Crystals that contain tellurium and their computed band gaps

Using CP2K 2026.2 with PBEsol, the band gaps were calculated for 8 crystals that contain tellurium, and the table below presents them side by side. Before these calculations, the crystal structures had been relaxed with a different method, namely PBE. The mean atomic mass given in the table is not a result of the calculations but follows directly from the chemical formula.

| crystal | band gap (eV) | mean atomic mass (u) |
|---|---|---|
| Ca2ZrTeO6 (C2/m) | 1.917 | 39.50 |
| Zn3Hg2TeSe2S2 (Pm) | 0.000 | 94.70 |
| NaTeH6O6F (R3) | 3.336 | 18.11 |
| ZrSnTe (P4/nmm) | 0.000 | 112.51 |
| Ca2TiTeO6 (C2/m) | 1.048 | 35.16 |
| KCuTeN2 (P-4m2) | 0.000 | 51.65 |
| ZnCd3Te2Se2 (Cmm2) | 0.325 | 101.97 |
| Ca2HfTeO6 (C2/m) | 2.192 | 48.22 |

The table suggests that the mean atomic mass runs against the band gap, so that a larger band gap generally goes along with a lower mean atomic mass. Compare ZnCd3Te2Se2 with KCuTeN2: ZnCd3Te2Se2 has the larger band gap, 0.325 eV against 0.000 eV, while its mean atomic mass of 101.97 u is higher than the 51.65 u of KCuTeN2. Among the crystals in the table, 4 contain oxygen. Their mean band gap is 2.123 eV, whereas the mean for the others is 0.081 eV.